Crystals of space group P6_3/mmc that contain silicon, density and lattice parameter a

I calculated the density and lattice parameter a of 9 crystals of space group P6_3/mmc that contain silicon with PBEsol in CP2K, and the table below lists the results. I took the mean atomic mass from the formula, not from the calculations.

```
crystal   density (g/cm³)  mean atomic mass (u)   a (Å)
Ti3SiC2              4.59                  32.6  3.0465
Ti3SiB2              4.16                  32.2  3.1212
Ti3SiGe2             5.16                  52.8  3.5394
Si                   2.30                  28.1  3.8388
Ni2Si                7.52                  48.5  3.8800
SiGe                 3.82                  50.4  3.9535
CoPtSi              12.73                  94.0  3.9573
Pt2Si               15.83                 139.4  4.0900
Pd2Si                9.53                  80.3  4.1750
```

I get the lowest density for Si (2.30 g/cm³) and the highest density for Pt2Si (15.83 g/cm³). Crystals with a higher density mostly have a higher mean atomic mass as well, though not in every case.

One exception is Ti3SiC2: its density is higher than that of SiGe (4.59 g/cm³ against 3.82 g/cm³), yet its mean atomic mass is lower (32.6 u against 50.4 u). SiGe is the less dense of the two even though its atoms are heavier. The reason is that they take up more room, 21.88 Å³ per atom against 11.79 Å³ for Ti3SiC2. Going down the group in the series Ni2Si 7.52 g/cm³, Pd2Si 9.53 g/cm³, Pt2Si 15.83 g/cm³, the density rises at each step.